Computed minimum direct gaps for a set of crystals that contain nitrogen

This entry collects minimum direct gaps for 18 crystals that contain nitrogen. The values come from PBE calculations carried out in ABINIT. The mean atomic mass is not a calculated result but follows directly from the formula.

```
crystal      structure  minimum direct gap (eV)  mean atomic mass (u)
InBN2            I-42d                    1.838                 38.41
GaAlN2              Pm                    2.796                 31.18
ScGa2InN4         P3m1                    1.119                 44.41
ScInN2           I-42d                    2.264                 46.95
AlB2N3           I-4m2                    3.620                 15.10
Al3Ga2In3N8       P3m1                    0.600                 42.31
Y5GaN6            P3m1                    0.884                 49.86
AlGa2BN4            Cm                    2.686                 29.16
ScInN2           P-3m1                    1.169                 46.95
Si3N4           P6_3/m                    4.474                 20.04
InB2N3              Cm                    2.526                 29.74
Ge3N4            I-43d                    1.628                 39.13
Ba2Hf2N3Cl3      P-4m2                    0.315                 78.00
CaMgZnN2          P2/c                    1.284                 31.56
Sc5InN6           P2/m                    0.568                 35.30
AlGaB2N4          P3m1                    3.702                 21.79
Ga2InN3          P-3m1                    1.057                 49.38
Al5C3N        P6_3/mmc                    2.117                 20.55
```

The minimum direct gap ranges from 0.315 eV for Ba2Hf2N3Cl3 to 4.474 eV for Si3N4. There is a broad tendency for the minimum direct gap to fall as the mean atomic mass rises, with some exceptions. The tendency does not hold for ScInN2 (I-42d) and Sc5InN6. Although ScInN2 (I-42d) has a higher mean atomic mass (46.95 u, against 35.30 u for Sc5InN6), its minimum direct gap of 2.264 eV is larger than the 0.568 eV of Sc5InN6. The 5 crystals that contain boron have a mean minimum direct gap of 2.874 eV. For the remainder the mean is 1.560 eV.